# Point defects in crystals that contain selenium and their change in volume per atom and substitution energy

Below are 9 point defects in crystals that contain selenium. We calculated their change in volume per atom and substitution energy with r2SCAN+rVV10, using VASP.

| crystal | crystal structure | defect | change in volume (%) | substitution energy (eV) |
|---|---|---|---|---|
| TaWMo2Se8 | P-6m2 | Hf-doped, cell of 36 atoms | 1.4 | -0.880 |
| Ge2Sb4Te7Se | Pm | Br-doped, cell of 28 atoms | 0.3 | -0.117 |
| Nb2WMoSe8 | Pmm2 | Br-doped, cell of 24 atoms | 0.3 | -0.811 |
| TaWSe4 | P-6m2 | Mo-doped, cell of 24 atoms | 0.1 | -0.461 |
| ZrSe2 | CdI2 type | Cl-doped, cell of 27 atoms | -0.6 | -0.690 |
| GeSe | Pnma | S-doped, cell of 32 atoms | -0.7 | -0.199 |
| ZrHf2Se4S2 | P3m1 | Sc-doped, cell of 36 atoms | -1.1 | 0.398 |
| SnSb2Te2Se2 | R3m | In-doped, cell of 28 atoms | -1.3 | -0.130 |
| PtSnSe4 | P-3m1 | Ga-doped, cell of 24 atoms | -5.1 | 0.104 |

The substitution energy is highest for Sc-doped ZrHf2Se4S2 (0.398 eV) and lowest for Hf-doped TaWMo2Se8 (-0.880 eV). Compare the substitution energy and change in volume per atom columns. Mostly, where the substitution energy is higher, the change in volume per atom is smaller. The trend is not strict. For Br-doped Ge2Sb4Te7Se the substitution energy is -0.117 eV, for Cl-doped ZrSe2 it is -0.690 eV. So Br-doped Ge2Sb4Te7Se has the higher substitution energy. But the change in volume per atom of Br-doped Ge2Sb4Te7Se (0.3 %) is larger than that of Cl-doped ZrSe2 (-0.6 %). Of the crystals listed, 3 contain tungsten. Their substitution energy averages -0.717 eV, against -0.106 eV for the others. We treat neutral defects only. The energies assume exchange of atoms with the pure elements.